### Crystals of the Cu3Au type compared by Fermi velocity and density of states near the Fermi level

Listed below are 11 crystals of the Cu3Au type together with their Fermi velocity and density of states near the Fermi level, as calculated in FLEUR MaX-R8.1 at the PBE level. We take the structures as relaxed with PBEsol, a separate method from the one behind the tabulated values.

| crystal | mean Fermi velocity (×10⁵ m/s) | DOS within 0.2 eV of the Fermi level (states/eV per atom) |
|---|---|---|
| InCd3 | 14.658 | 0.3 |
| Cu3Sn | 10.970 | 0.3 |
| Mg3Cd | 10.397 | 0.4 |
| AuHg3 | 9.633 | 0.4 |
| ScIn3 | 6.356 | 0.5 |
| NbIr3 | 6.190 | 0.4 |
| NbRh3 | 5.359 | 0.6 |
| CdPt3 | 4.022 | 1.0 |
| VZn3 | 3.734 | 0.5 |
| NbCo3 | 2.761 | 0.9 |
| Co3W | 2.337 | 0.8 |

As a general trend, a crystal with a higher Fermi velocity tends to have a lower density of states near the Fermi level. One case running against this is CdPt3, whose Fermi velocity (4.022 ×10⁵ m/s) exceeds that of Co3W (2.337 ×10⁵ m/s) while its density of states near the Fermi level (1.0 states/eV per atom) is higher than that of Co3W (0.8 states/eV per atom). Down the group, the density of states near the Fermi level falls steadily: NbCo3 0.9 states/eV per atom, NbRh3 0.6 states/eV per atom, NbIr3 0.4 states/eV per atom.